Table of formation energy and band gap on the k-point mesh for crystals of space group Cmme that contain oxygen

For 6 crystals of space group Cmme that contain oxygen, the table gives the formation energy and band gap on the k-point mesh. The values come from calculations with PBE+U, carried out in VASP. A gap below 0.1 eV counts as zero. Unlike the other columns, the mean atomic mass requires no calculation beyond the formula.

```
crystal    formation energy (eV/atom)  mean atomic mass (u)  gap on the k-point mesh (eV)
MgCrB3O7                        -2.70                 18.39                          3.57
SmFeB3O7                        -2.88                 29.22                          2.98
CaVB3O7                         -2.95                 19.62                          2.23
LaMnSi2O7                       -3.13                 32.91                          1.61
TmCrSi2O7                       -3.16                 35.37                          1.57
LuCoSi2O7                       -2.93                 36.55                          0.53
```

On the whole, the crystals with the larger band gap on the k-point mesh are also those with the higher formation energy. Compare LaMnSi2O7 with LuCoSi2O7. The band gap on the k-point mesh is 1.61 eV for LaMnSi2O7 and 0.53 eV for LuCoSi2O7. The formation energy, however, is -3.13 eV/atom for LaMnSi2O7 and -2.93 eV/atom for LuCoSi2O7, so it is lower for LaMnSi2O7.